## Calculated distance to the site's neighbours and substitution energy of point defects in crystals that contain aluminium

In this exercise we examine 13 point defects in crystals that contain aluminium. The table reports their distance to the site's neighbours and substitution energy, each calculated with MACE-MPA-0 as implemented in MACE.

| crystal | crystal structure | defect | mean distance to neighbours (Å) | substitution energy (eV) |
|---|---|---|---|---|
| TiNbAl6 | P4/mmm | Cd-doped, cell of 32 atoms | 2.867 | 1.7 |
| AlInIr6 | P4/mmm | Co-doped, cell of 32 atoms | 2.792 | 0.2 |
| AlGa3P4 | Amm2 | Pb-doped, cell of 32 atoms | 2.647 | 2.1 |
| Al5Ga3As8 | P3m1 | Sn-doped, cell of 48 atoms | 2.631 | 0.8 |
| Al2Cu | I4/mcm | Li-doped, cell of 24 atoms | 2.572 | 0.5 |
| Al2HgS4 | spinel | Tl-doped, cell of 28 atoms | 2.544 | 0.3 |
| Al5AsP4 | R3m | S-doped, cell of 30 atoms | 2.473 | -0.3 |
| AlGa3P2N2 | Cm | S-doped, cell of 32 atoms | 2.424 | -0.8 |
| Al3CuAs2Se2 | P-4m2 | P-doped, cell of 32 atoms | 2.391 | -0.3 |
| Al3GaIn2N6 | P3m1 | P-doped, cell of 36 atoms | 2.288 | 2.3 |
| AlIn2N3 | P3m1 | C-doped, cell of 36 atoms | 2.136 | 1.9 |
| GaAlN2 | Cm | In-doped, cell of 36 atoms | 2.127 | 3.3 |
| Al3GaO6 | R3 | Si-doped, cell of 40 atoms | 1.851 | -0.8 |

For these crystals, knowing the distance to the site's neighbours tells us little about the substitution energy. The defect energies are for neutral defects, with atoms exchanged with the pure elements.